Computed volume per atom and density of selected crystals that contain lanthanum

Below are the volume per atom and density of 9 crystals that contain lanthanum. They were calculated, not measured. The method was PBE, and the program was the unnamed code. The column of mean atomic mass was not calculated. It is derived from each formula.

```
crystal,structure,volume per atom (Å³),density (g/cm³),mean atomic mass (u)
LaTe,rock salt,34.2,6.472,133.3
La2O,I4_1/amd,24.4,6.677,97.9
La3ScAs4,Pm-3m,27.8,5.677,95.2
La2Y2O,P-3m1,27.0,5.809,94.3
LaH,P6/mmm,28.9,4.026,70.0
La2O3,P321,23.1,4.679,65.2
LaYN2,P6mm,19.7,5.383,64.0
LaScF2,P6/mmm,25.6,3.591,55.5
LaScN2,P4/mmm,15.5,5.680,53.0
```

The mean atomic mass and the volume per atom tend to rise together. This holds for most, though not necessarily all, entries. An exception appears with La2O and LaH. With 97.9 u, La2O has the higher mean atomic mass, while LaH has 70.0 u. The volume per atom of La2O, 24.4 Å³, is smaller than the 28.9 Å³ of LaH. LaTe has the largest volume per atom of the table, 34.2 Å³. LaScN2 has the smallest, 15.5 Å³. The volumes here come from PBE. They are usually slightly larger than measured, so the densities are slightly too low.